## Results for crystals of space group P4mm: density, mean nearest-neighbour distance and formation energy

Below are 8 crystals of space group P4mm, each with its density, mean nearest-neighbour distance and formation energy as calculated with PET-OMat-S in UPET.

| crystal | density (g/cm³) | mean nearest-neighbour distance (Å) | formation energy (eV/atom) |
|---|---|---|---|
| Ta3VS10 | 3.25 | 2.297 | −0.44 |
| Sr2TaGaN4 | 6.47 | 2.103 | −0.88 |
| ZrTiCu2 | 6.92 | 2.695 | −0.09 |
| CoNi3Si2Ge2 | 7.35 | 2.368 | −0.29 |
| FeNi | 8.49 | 2.485 | −0.03 |
| Co2Pd2IrSi5 | 8.69 | 2.499 | −0.30 |
| Co2NiCu8Ag4Rh | 9.49 | 2.618 | 0.21 |
| Fe5CoPd3Rh | 9.53 | 2.598 | −0.03 |

Where the formation energy is higher, the density is mostly higher too. The tendency does not hold between ZrTiCu2 and Co2Pd2IrSi5: the formation energy is −0.09 eV/atom for ZrTiCu2 and −0.30 eV/atom for Co2Pd2IrSi5, but the density is 6.92 g/cm³ for ZrTiCu2 and 8.69 g/cm³ for Co2Pd2IrSi5, so ZrTiCu2 has the lower density.